Calculations with PBE in SIESTA give the band gaps shown here. The set holds 12 crystals that contain zinc. Structure relaxation was done separately, with r2SCAN. Mean atomic mass needs no calculation. The formula alone gives it.

```
crystal     structure  band gap (eV)  mean atomic mass (u)
MgZnSi2O6        C2/c            4.3                 24.18
ZnCdW2O8           P2            3.0                 56.12
Zn2TeSe            Pm            1.2                 84.33
Zn3AlInO6         R3m            1.6                 39.45
Ca5ZnO6          Amm2            2.2                 30.15
ZnCd5O6          Amm2            0.0                 60.29
MgZn3Cd2O6       P31m            0.8                 45.10
ZnHg5Te6         P31m            0.0                152.83
Zn3Cd3As4       P-42m            0.0                 83.31
ZnCdSeS           R3m            0.7                 72.21
Mg2Zn3O5           Cm            1.7                 32.47
La3Zn2Ag        P-3m1            0.0                109.23
```

Of the crystals listed, 7 contain oxygen. On average their band gap is 1.9 eV, against 0.4 eV for the rest. As a rule, a larger band gap goes with a lower mean atomic mass. Some crystals may not follow it. Zn2TeSe goes against this. Its band gap is larger than that of ZnCd5O6, 1.2 eV against 0.0 eV. Yet its mean atomic mass is higher: 84.33 u against 60.29 u. Measured band gaps are usually larger than those calculated with PBE.